Formation energy, density and mean nearest-neighbour distance of crystals of space group Pmm2

We calculated the formation energy, density and mean nearest-neighbour distance of 12 crystals of space group Pmm2 with LDA in CP2K 2026.2. The results are collected in the table below. Only the mean atomic mass does not come from the calculations. It is computed from the formula.

| crystal | formation energy (eV/atom) | density (g/cm³) | mean atomic mass (u) | mean nearest-neighbour distance (Å) |
|---|---|---|---|---|
| SnPbTeSe | -0.339 | 7.5 | 133.1 | 2.9498 |
| ZnHgTeS | -0.385 | 6.9 | 106.4 | 2.4663 |
| Ge5Sn3 | 0.047 | 5.8 | 89.9 | 2.5185 |
| In4As3P | -0.207 | 5.5 | 89.4 | 2.5771 |
| ZrMoPI | -0.528 | 7.0 | 86.3 | 2.6299 |
| TiSiTe2 | -0.206 | 5.7 | 82.8 | 2.6697 |
| Ni3Cu3Sb2 | 0.000 | 9.8 | 76.3 | 2.5568 |
| AlBSbAs | 0.152 | 4.9 | 58.6 | 2.2679 |
| TiSiSe2 | -0.489 | 5.1 | 58.5 | 2.5595 |
| TiSiS2 | -0.824 | 3.6 | 35.0 | 2.4251 |
| MgGaP2C2 | 0.263 | 3.0 | 30.0 | 1.9044 |
| B4PN3 | -0.721 | 2.3 | 14.5 | 1.5028 |

SnPbTeSe has the largest mean nearest-neighbour distance, 2.9498 Å. B4PN3 has the smallest, 1.5028 Å. The table shows a tendency for the mean nearest-neighbour distance to increase with the density. Some crystals do not fit this tendency. Compare Ni3Cu3Sb2 and TiSiTe2. Ni3Cu3Sb2 has the higher density, 9.8 g/cm³ against 5.7 g/cm³. Its mean nearest-neighbour distance, however, is smaller: 2.5568 Å against 2.6697 Å. A further exception is ZnHgTeS compared with In4As3P. The density of ZnHgTeS is higher (6.9 g/cm³ versus 5.5 g/cm³), while its mean nearest-neighbour distance is smaller (2.4663 Å versus 2.5771 Å).